Crystals of space group Fm-3m: mean nearest-neighbour distance, density and formation energy

The table lists the mean nearest-neighbour distance, density and formation energy of 7 crystals of space group Fm-3m. All values were calculated with PBE in Quantum ESPRESSO.

| crystal | mean nearest-neighbour distance (Å) | density (g/cm³) | formation energy (eV/atom) |
|---|---|---|---|
| In3W | 3.0454 | 10.1 | 0.9264 |
| TaFePb2O6 | 2.1745 | 9.4 | -1.7458 |
| TaSn2BiO6 | 2.2247 | 7.6 | -1.4684 |
| SrTi2PbO6 | 2.1403 | 6.5 | -2.7042 |
| GaGe3 | 2.9243 | 6.2 | 0.2727 |
| Cs2CaHgF6 | 2.4790 | 5.2 | -2.7210 |
| Ba3WS6 | 2.7014 | 4.4 | -1.2463 |

The formation energy ranges from -2.7210 eV/atom for Cs2CaHgF6 to 0.9264 eV/atom for In3W. Crystals with a higher formation energy mostly have a larger mean nearest-neighbour distance as well. An exception is TaFePb2O6. Its formation energy of -1.7458 eV/atom is higher than the -2.7210 eV/atom of Cs2CaHgF6. Its mean nearest-neighbour distance of 2.1745 Å is smaller than the 2.4790 Å of Cs2CaHgF6. Crystals that contain oxygen number 3. On average their formation energy is -1.9728 eV/atom, against -0.6921 eV/atom for the others.